Crystals of three elements: transverse speed of sound, electronic permittivity, density and static permittivity

The table lists the transverse speed of sound, electronic permittivity, density and static permittivity of 10 crystals of three elements. All values were calculated with r2SCAN in the unnamed plane-wave code.

| crystal | transverse speed of sound (km/s) | electronic relative permittivity | density (g/cm³) | static relative permittivity |
|---|---|---|---|---|
| ZrHfO4 (I-4m2) | 2.6 | 4.0 | 6.512 | 13.88 |
| LiNbO3 (R-3) | 3.0 | 4.2 | 4.409 | 21.56 |
| ScNbO4 (P2/c) | 3.8 | 5.0 | 4.801 | 25.14 |
| Zr2N2O (I4/mmm) | 3.1 | 5.3 | 4.226 | 14.15 |
| TiGeO4 (Cmmm) | 5.1 | 5.4 | 5.166 | 56.06 |
| CdTiO3 (R3c) | 3.3 | 5.7 | 6.117 | 36.91 |
| GaAlN2 (P4/mmm) | 5.7 | 5.9 | 5.861 | 29.21 |
| MgGa2Te4 (I-4) | 1.9 | 7.6 | 4.895 | 10.17 |
| ZrZnN2 (P3m1) | 3.8 | 7.9 | 6.242 | 36.52 |
| ZnGeP2 (I-42d) | 3.6 | 10.6 | 4.172 | 12.19 |

Top of the range in transverse speed of sound: GaAlN2, 5.7 km/s. Bottom: MgGa2Te4, 1.9 km/s. A higher transverse speed of sound usually goes with a higher static permittivity in this table. ZnGeP2 goes against this. Its transverse speed of sound is higher than that of LiNbO3 (3.6 km/s against 3.0 km/s). Yet its static permittivity is lower (12.19 against 21.56).